### Screening point defects in crystals that contain carbon by density of states near the Fermi level, change in volume per atom and distance to the site's neighbours

Here we give the density of states near the Fermi level, change in volume per atom and distance to the site's neighbours for 19 point defects in crystals that contain carbon. These are calculated values, obtained with r2SCAN in the unnamed plane-wave code.

| crystal | crystal structure | defect | DOS within 0.4 eV of the Fermi level (states/eV per atom) | change in volume (%) | mean distance to neighbours (Å) |
|---|---|---|---|---|---|
| B13C2 | R-3m | N-doped, cell of 60 atoms | 0.158 | −0.61 | 1.7464 |
| TaSiC2 | P3m1 | Al-doped, cell of 32 atoms | 0.180 | 0.95 | 2.0265 |
| GeC | Imm2 | Ga-doped, cell of 30 atoms | 0.236 | −0.05 | 2.0011 |
| Hf3CN2 | C2/c | F-doped, cell of 36 atoms | 0.239 | 1.00 | 2.4578 |
| Hf3TiC2N2 | P4mm | Cl-doped, cell of 32 atoms | 0.244 | 3.07 | 2.5195 |
| ZrHfCN | R3m | 25% Pb | 0.244 | 5.04 | 2.4882 |
| Zr2CN | R-3m | Se-doped, cell of 28 atoms | 0.258 | 4.54 | 2.5561 |
| HfTa4C5 | R-3m | 5% N | 0.259 | −0.14 | 2.3029 |
| NbW2Mo2C5 | P3m1 | Fe-doped, cell of 40 atoms | 0.269 | −0.99 | 2.1588 |
| Hf3W3C5 | Cm | 20% B | 0.274 | 2.07 | 2.2561 |
| NbMo3C2N2 | P3m1 | P-doped, cell of 32 atoms | 0.294 | 2.80 | 2.3372 |
| Ta6NbC7 | Immm | 8.33% Hf | 0.303 | 0.76 | 2.2652 |
| Ta2Nb3C5 | R-3m | Bi-doped, cell of 40 atoms | 0.304 | 2.34 | 2.3566 |
| Ti5C2N3 | C2/m | 4.76% B | 0.312 | 0.50 | 2.1593 |
| NbC | rock salt | 3.7% N | 0.351 | −0.11 | 2.2952 |
| MoSiC2 | P6_3mc | Al-doped, cell of 32 atoms | 0.407 | 0.84 | 2.0011 |
| Ga2Mo2C | P6_3/mmc | 25% V | 0.451 | −2.75 | 2.0253 |
| ZrHf2C2 | R-3m | B-doped, cell of 35 atoms | 0.461 | 0.74 | 2.3582 |
| TiCrC2 | R-3m | Ta-doped, cell of 28 atoms | 0.495 | 1.35 | 2.1615 |

Sorting the table by distance to the site's neighbours shows the change in volume per atom mostly increasing along with it. Compare HfTa4C5 with 5% N and Al-doped TaSiC2. The distance to the site's neighbours of HfTa4C5 with 5% N (2.3029 Å) is larger than that of Al-doped TaSiC2 (2.0265 Å), but the change in volume per atom of HfTa4C5 with 5% N (−0.14 %) is smaller than that of Al-doped TaSiC2 (0.95 %). Averaged over the 3 crystals that contain zirconium, the distance to the site's neighbours is 2.4675 Å. For the remaining crystals the mean is 2.1919 Å.